Using LDA as implemented in GPAW 26.7.0, the band gap, mean nearest-neighbour distance and density were calculated for 15 crystals of space group I-42d. The results are shown below. Keep in mind that the mean atomic mass needs no calculation of this kind, since the formula alone fixes it.

<table>
<tr><th>crystal</th><th>mean atomic mass (u)</th><th>band gap (eV)</th><th>mean nearest-neighbour distance (Å)</th><th>density (g/cm³)</th></tr>
<tr><td>TlCuSe2</td><td>106</td><td>0.0</td><td>2.44</td><td>7.30</td></tr>
<tr><td>GaAgSe2</td><td>84</td><td>0.2</td><td>2.45</td><td>5.90</td></tr>
<tr><td>CuBO2</td><td>27</td><td>1.0</td><td>1.63</td><td>5.71</td></tr>
<tr><td>BeSnAs2</td><td>69</td><td>0.6</td><td>2.33</td><td>5.40</td></tr>
<tr><td>AlCuSe2</td><td>62</td><td>1.0</td><td>2.37</td><td>4.97</td></tr>
<tr><td>LiGaTe2</td><td>83</td><td>1.6</td><td>2.62</td><td>4.89</td></tr>
<tr><td>ZnSiAs2</td><td>61</td><td>1.0</td><td>2.37</td><td>4.87</td></tr>
<tr><td>SiSe2</td><td>62</td><td>2.1</td><td>2.28</td><td>4.23</td></tr>
<tr><td>AlAgS2</td><td>50</td><td>1.8</td><td>2.31</td><td>4.11</td></tr>
<tr><td>SnS2</td><td>61</td><td>1.4</td><td>2.40</td><td>4.06</td></tr>
<tr><td>BeGeP2</td><td>36</td><td>0.7</td><td>2.18</td><td>3.52</td></tr>
<tr><td>GaAlP2</td><td>40</td><td>1.5</td><td>2.35</td><td>3.28</td></tr>
<tr><td>NaPN2</td><td>20</td><td>4.6</td><td>1.82</td><td>3.22</td></tr>
<tr><td>SiS2</td><td>31</td><td>2.6</td><td>2.13</td><td>2.46</td></tr>
<tr><td>SiO2</td><td>20</td><td>5.8</td><td>1.62</td><td>2.27</td></tr>
</table>

The density ranges from 2.27 g/cm³ for SiO2 up to 7.30 g/cm³ for TlCuSe2. Crystals with a larger band gap mostly have a lower density. Not every pair follows this. Although LiGaTe2 has a larger band gap than BeGeP2 (1.6 eV against 0.7 eV), its density is higher (4.89 g/cm³ against 3.52 g/cm³). Consider SiO2 2.27 g/cm³, SiS2 2.46 g/cm³, SiSe2 4.23 g/cm³. Here a single element moves down its group, and the density grows at each step. If we separate the 3 crystals that contain copper from the rest, the mean density is 5.99 g/cm³ for the first group and 4.02 g/cm³ for the second.